Calculated density, effective electron mass and band gap of crystals of space group C2 that contain sulfur

In VASP, with PBE, the density, effective electron mass and band gap were calculated for 12 crystals of space group C2 that contain sulfur, and the table reports the results. Volumes from PBE are usually slightly larger than measured ones, which makes the densities slightly too low. Calculations of this kind do not show whether all of these crystals can be made, and some exist only on paper.

| crystal | density (g/cm³) | electron mass (mₑ) | band gap (eV) |
|---|---|---|---|
| GaAgSeS | 5.0 | 0.088 | 0.5 |
| Ag6TeSI2 | 6.6 | 0.092 | 0.4 |
| ZnGa4HgS8 | 4.3 | 0.207 | 1.6 |
| Lu2Y2SO5 | 6.6 | 0.397 | 3.5 |
| Si2SnS6 | 2.8 | 0.504 | 1.4 |
| BiSbS3 | 4.9 | 0.526 | 1.3 |
| GaInTeS | 4.8 | 0.528 | 0.7 |
| Si2SeS3 | 2.6 | 0.544 | 2.9 |
| Si3SnS8 | 2.6 | 0.608 | 2.3 |
| Ge2TeS3 | 3.6 | 0.881 | 1.6 |
| NaGaP2S7 | 2.2 | 1.440 | 2.0 |
| Mg2C2S3O3 | 1.9 | 2.009 | 2.5 |

In general, a larger effective electron mass goes with a lower density in this table. With an effective electron mass of 0.526 mₑ, BiSbS3 exceeds ZnGa4HgS8 (0.207 mₑ) in this respect, yet the density of BiSbS3, 4.9 g/cm³, is higher than that of ZnGa4HgS8, 4.3 g/cm³. At 2.009 mₑ, the effective electron mass of Mg2C2S3O3 is the largest in the set. That of GaAgSeS, 0.088 mₑ, is the smallest.